Here we look at 6 films that contain tin. Their minimum direct gap and electron affinity were calculated with PW91 in SIESTA and are given in the table. We took the crystal structures as relaxed beforehand with PBE.

| crystal | crystal structure | film | minimum direct gap (eV) | electron affinity (eV) |
|---|---|---|---|---|
| Si3Ge4Sn2C(010) | Cm | 3.9 Å | 0.812 | 4.171 |
| Ge2SnTe2Se(010) | Cm | 8.5 Å | 0.876 | 3.931 |
| Si4GeSn(010) | Imm2 | 8.1 Å, H-capped | 0.925 | 3.616 |
| Mg2SiSnN4(100) | I-4 | 4.7 Å | 0.867 | 3.547 |
| Sn4PbTe2S3(11-20) | R3m | 4.3 Å | 1.279 | 3.378 |
| CaMg2Sn2S5(100) | I4/mmm | 4.0 Å | 2.258 | 2.804 |

The electron affinity spans from 2.804 eV for CaMg2Sn2S5(100) to 4.171 eV for Si3Ge4Sn2C(010). On the whole, the electron affinity goes down as the minimum direct gap goes up: where the minimum direct gap is larger, the electron affinity tends to be smaller. Ge2SnTe2Se(010) and Mg2SiSnN4(100) go against this. Although Ge2SnTe2Se(010) has the larger minimum direct gap of the two, 0.876 eV against 0.867 eV, its electron affinity is larger, 3.931 eV against 3.547 eV. Taking only the 3 crystals that contain germanium, we get a mean electron affinity of 3.906 eV. The other crystals give 3.243 eV.